Calculated minimum direct gap and electron affinity for sheets that contain silicon

Below are 7 sheets that contain silicon with their minimum direct gap and electron affinity. Each value was calculated in Quantum ESPRESSO 7.5 with PBE+D3(BJ).

| crystal | form | minimum direct gap (eV) | electron affinity (eV) |
|---|---|---|---|
| SiSn3S8 | single layer | 1.2 | 5.4 |
| SiGeP2 | single layer | 1.7 | 4.1 |
| SiP | single layer | 1.9 | 3.9 |
| Si2CO2 | 3 layers | 2.7 | 4.4 |
| Hg2SiO4 | 2 layers | 3.0 | 4.0 |
| SiS2 | 2 layers | 3.3 | 3.2 |
| Si3As2O9 | 2 layers | 5.2 | 1.5 |

Among these crystals, the minimum direct gap of Si3As2O9 is largest, at 5.2 eV. The minimum direct gap of SiSn3S8 is smallest, at 1.2 eV. Crystals with a larger electron affinity mostly have a smaller minimum direct gap. There are exceptions.

The trend does not hold for Si2CO2 and SiGeP2. Electron affinity: 4.4 eV for Si2CO2, 4.1 eV for SiGeP2. Minimum direct gap: 2.7 eV for Si2CO2, 1.7 eV for SiGeP2. So Si2CO2 has the larger electron affinity, but its minimum direct gap is larger. The 3 crystals that contain oxygen have a mean minimum direct gap of 3.6 eV. The others have a mean of 2.0 eV.